# Table of volume per atom, maximum zone-centre phonon frequency without LO shift and minimum optical phonon frequency, crystals that contain germanium

Below are volume per atom, maximum zone-centre phonon frequency without LO shift and minimum optical phonon frequency of 10 crystals that contain germanium. The values come from PBEsol calculations run in VASP 6.6.1.

\begin{tabular}{lrrrr}
\hline
crystal & structure & volume per atom (Å³) & max. phonon at Γ, no LO shift (cm⁻¹) & min. optical phonon at Γ (cm⁻¹) \\
\hline
ZrGe2O6 & Immm & 9.90 & 673 & -373.7 \\
PtGe & wurtzite & 16.68 & 266 & 41.4 \\
NaZn2Ge2 & I4/mmm & 18.68 & 251 & 47.7 \\
WMoGe & P3m1 & 15.43 & 241 & 53.7 \\
Si5GeSn2 & Cmm2 & 23.56 & 449 & 61.3 \\
CuGeP2 & I-42d & 18.39 & 357 & 98.2 \\
BaGeO3 & Amm2 & 13.93 & 704 & 99.0 \\
Ti3GeO8 & C222 & 11.20 & 806 & 121.0 \\
HfSiGe4N8 & R3m & 10.26 & 951 & 144.1 \\
SiGe2SnO8 & C2/m & 9.64 & 816 & 155.3 \\
\hline
\end{tabular}

As a rule, the maximum zone-centre phonon frequency without LO shift is lower in crystals whose volume per atom is larger. Compare Si5GeSn2 and WMoGe: volume per atom is 23.56 Å³ and 15.43 Å³, maximum zone-centre phonon frequency without LO shift is 449 cm⁻¹ and 241 cm⁻¹. So Si5GeSn2 has the larger volume per atom but the higher maximum zone-centre phonon frequency without LO shift. Ti3GeO8 is also an exception: it has the larger volume per atom (11.20 Å³ against 9.90 Å³ for ZrGe2O6), yet its maximum zone-centre phonon frequency without LO shift is higher, at 806 cm⁻¹ against 673 cm⁻¹. The 4 crystals that contain oxygen have a mean volume per atom of 11.17 Å³. The others average 17.17 Å³. In the phonon frequency table, a negative value marks an imaginary frequency, so the structure is not stable as given.